# Table of Young's modulus and longitudinal speed of sound for crystals of three elements

This table gives the Young's modulus and longitudinal speed of sound for 14 crystals of three elements. The values come from calculations with PET-OMAD-S, done in UPET. The mean atomic mass in the table was not calculated. It is taken from the formula.

| crystal | structure | Young's modulus (GPa) | mean atomic mass (u) | longitudinal speed of sound (km/s) |
|---|---|---|---|---|
| Ti2Zn3Rh3 | Fmmm | 149 | 75.1 | 5.232 |
| Sc3BiN4 | C2/m | 276 | 50.0 | 6.919 |
| Cd8Se5S3 | P2/m | 84 | 86.9 | 4.148 |
| Sc2AlN3 | Cmc2_1 | 189 | 26.5 | 8.459 |
| Sc6AlN7 | R-3m | 370 | 28.2 | 9.640 |
| ZrHfGa | Ima2 | 137 | 113.1 | 4.282 |
| MgCd3Te4 | P-43m | 33 | 109.0 | 3.203 |
| Pt2AsN3 | P2_1 | 190 | 84.5 | 4.510 |
| LiGaTe2 | R-3m | 50 | 83.0 | 3.309 |
| Pd6SiGe2 | P-6 | 125 | 90.2 | 4.713 |
| Cu2HgI4 | I-42m | 22 | 119.3 | 2.172 |
| Li2MgSb | P4/mmm | 68 | 40.0 | 4.600 |
| GaIn2S3 | P-3m1 | 54 | 65.9 | 3.898 |
| B2SbAs | P-4m2 | 201 | 54.6 | 6.236 |

Of all crystals in the table, Sc6AlN7 has the highest Young's modulus, at 370 GPa. The lowest Young's modulus belongs to Cu2HgI4, at 22 GPa. In most cases, a higher longitudinal speed of sound goes with a higher Young's modulus. Ti2Zn3Rh3 does not fit the pattern when set beside Pt2AsN3. Its longitudinal speed of sound is higher (5.232 km/s against 4.510 km/s). Its Young's modulus is lower (149 GPa against 190 GPa). Among the crystals, 3 contain scandium. Their mean Young's modulus is 278 GPa, against 101 GPa for the rest.